The table below lists the minimum direct gap and effective electron mass of 6 crystals of three elements, as calculated with vdW-DF2 in SIESTA 5.4.2. Prior to these calculations, all structures were relaxed with r2SCAN+rVV10. It should be kept in mind that the mean atomic mass follows from the composition and was not calculated.

\begin{tabular}{lrrr}
\hline
crystal & mean atomic mass (u) & minimum direct gap (eV) & electron mass (mₑ) \\
\hline
AlGeTe3 (P-31m) & 96 & 1.15 & 0.11 \\
InBN2 (Pmm2) & 38 & 0.42 & 0.25 \\
GaBN2 (Pmm2) & 27 & 2.66 & 0.52 \\
AlBN2 (Pmm2) & 16 & 3.31 & 0.57 \\
GePS3 (Pc) & 40 & 2.30 & 0.73 \\
SiPS3 (Pc) & 31 & 1.82 & 0.74 \\
\hline
\end{tabular}

At 3.31 eV, the minimum direct gap of AlBN2 is the largest in this set. That of InBN2, at 0.42 eV, is the smallest. The minimum direct gap tends to decrease as the mean atomic mass increases. Crystals whose mean atomic mass is higher mostly show a smaller minimum direct gap. This does not hold for AlGeTe3 and InBN2. The mean atomic mass is 96 u for AlGeTe3 and 38 u for InBN2, whereas the minimum direct gap is 1.15 eV for AlGeTe3 and 0.42 eV for InBN2, so that the minimum direct gap of AlGeTe3 is larger. Substituting one element by its heavier group neighbours lowers the minimum direct gap step by step (AlBN2 3.31 eV, GaBN2 2.66 eV, InBN2 0.42 eV).